Calculations with PBE in CP2K gave the ionisation energy and band gap of 17 films that contain indium. These values are collected in the table. Relaxation of the structures was done first, with PBEsol.

\begin{tabular}{lrrrr}
\hline
crystal & crystal structure & film & ionisation energy (eV) & band gap (eV) \\
\hline
InBAs2(11-20) & P3m1 & 7.5 Å & 4.553 & 0.5 \\
Ga2In3Sb5(100) & C2 & 20.1 Å & 4.624 & 0.6 \\
ScIn2Cu3O6(010) & C2/m & 14.8 Å & 4.284 & 0.6 \\
In3SbAsP(010) & Imm2 & 8.7 Å & 4.702 & 0.7 \\
Ga2InAs2P(100) & I-4m2 & 8.1 Å & 4.910 & 0.9 \\
GaInTe5(100) & I-4 & 11.9 Å & 4.808 & 1.0 \\
GaInN2(010) & Pmc2\_1 & 5.8 Å & 5.219 & 1.0 \\
InN(11-20) & wurtzite & 3.5 Å & 5.564 & 1.1 \\
Al2In3SbP4(010) & Cm & 8.2 Å & 5.354 & 1.3 \\
Al2GaInN4(11-20) & P3m1 & 6.5 Å & 5.565 & 1.5 \\
Al2In3SbAs4(010) & Cm & 4.3 Å & 5.263 & 1.6 \\
MgAlInO4(11-20) & R3m & 8.2 Å & 5.835 & 1.9 \\
CaAlInO4(11-20) & R3m & 8.5 Å & 4.873 & 2.0 \\
Al2InAsP2(100) & Imm2 & 4.0 Å & 5.849 & 2.0 \\
Al3In2AsP4(100) & Imm2 & 4.0 Å & 5.935 & 2.1 \\
ScInO3(11-20) & R3c & 10.8 Å & 6.675 & 2.1 \\
AlInO3(100) & C2/m & 6.3 Å & 6.786 & 2.6 \\
\hline
\end{tabular}

In most pairs of crystals, the one with the higher ionisation energy also has the larger band gap. InN(11-20) and CaAlInO4(11-20) break the tendency. With 5.564 eV, the ionisation energy of InN(11-20) is higher than the 4.873 eV of CaAlInO4(11-20). Its band gap, 1.1 eV, is smaller than the 2.0 eV of CaAlInO4(11-20).